## Calculated mean nearest-neighbour distances of crystals of space group I4/mmm

Given below are mean nearest-neighbour distances of 7 crystals of space group I4/mmm, as calculated with PET-OMAD-S using UPET 0.3.1. The mean atomic mass is given by the chemical formula alone and was not calculated.

```
crystal,mean atomic mass (u),mean nearest-neighbour distance (Å)
LaIr2Si2,115.9,2.56
CdPb2SeS2,111.7,2.80
LaRh2Si2,80.2,2.55
Zr2Hf2NbN5,70.2,2.23
LaCo2Si2,62.6,2.42
Ba3Zr2O7,58.9,2.25
Y2AgO4,50.0,2.16
```

The largest mean nearest-neighbour distance is found for CdPb2SeS2 (2.80 Å), the smallest for Y2AgO4 (2.16 Å). A tendency is seen: as the mean nearest-neighbour distance rises, the mean atomic mass mostly rises with it. Compare CdPb2SeS2 (mean nearest-neighbour distance 2.80 Å, mean atomic mass 111.7 u) with LaIr2Si2 (mean nearest-neighbour distance 2.56 Å, mean atomic mass 115.9 u). CdPb2SeS2 has the larger mean nearest-neighbour distance, yet the lower mean atomic mass.